Work function and density of states near the Fermi level: results for films with (100) faces

The table below lists work function and density of states near the Fermi level for 8 films with (100) faces, calculated with PBEsol in Quantum ESPRESSO.

| crystal | crystal structure | film | work function (eV) | DOS within 0.2 eV of the Fermi level (states/eV per atom) |
|---|---|---|---|---|
| Cd3Os4Si3(100) | C2/m | 14.0 Å | 3.895 | 0.76 |
| NbWSi4(100) | – | 8 Å, Si at the surface | 4.293 | 0.58 |
| LaAl3Cu(100) | I4mm | 10.6 Å | 3.964 | 0.51 |
| Al2Cu(100) | C2/m | 11.9 Å | 4.168 | 0.32 |
| AlCu4Ag2Sn(100) | – | 9 Å, Al at the surface | 4.706 | 0.37 |
| HfTiN(100) | Pmn2_1 | 7.8 Å | 3.288 | 0.82 |
| Al4CuRu(100) | I422 | 5.9 Å | 4.254 | 0.71 |
| SiGe2C(100) | Pmn2_1 | 6.2 Å | 4.448 | 0.21 |

In most pairs of crystals, the one with the larger work function has the lower density of states near the Fermi level. Compare NbWSi4(100) and Al2Cu(100): NbWSi4(100) has the larger work function (4.293 eV, 4.168 eV), yet its density of states near the Fermi level of 0.58 states/eV per atom is higher than that of Al2Cu(100), 0.32 states/eV per atom. Of all entries, HfTiN(100) shows the highest density of states near the Fermi level and SiGe2C(100) the lowest: 0.82 states/eV per atom against 0.21 states/eV per atom.